**Calculated bulk modulus, Young's modulus, volume per atom and transverse speed of sound, crystals that contain lanthanum**

Below: bulk modulus, Young's modulus, volume per atom and transverse speed of sound for 7 crystals that contain lanthanum, as calculated with r2SCAN in VASP.

| crystal | structure | bulk modulus (GPa) | Young's modulus (GPa) | volume per atom (Å³) | transverse speed of sound (km/s) |
|---|---|---|---|---|---|
| KLaZr2O6 | P4/mmm | 169 | 228.2 | 14.118 | 4.1 |
| LaSbO3 | R3m | 52 | 41.0 | 20.592 | 1.7 |
| LaSc2AlN4 | P2/m | 171 | 239.4 | 12.781 | 4.3 |
| LaAlHg2 | Heusler | 65 | 8.4 | 24.437 | 0.5 |
| LaYO3 | P3m1 | 133 | 103.5 | 14.989 | 2.5 |
| LaTlS2 | R-3m | 44 | 58.0 | 29.357 | 2.0 |
| LaScAl4 | F-43m | 78 | 113.2 | 20.352 | 3.4 |

Crystals with a higher bulk modulus mostly had a smaller volume per atom. One case ran the other way: LaAlHg2, with the higher bulk modulus (65 GPa against 52 GPa for LaSbO3), had a volume per atom of 24.437 Å³, larger than the 20.592 Å³ of LaSbO3. At the top of the range for volume per atom stood LaTlS2 with 29.357 Å³, and at the bottom stood LaSc2AlN4 with 12.781 Å³.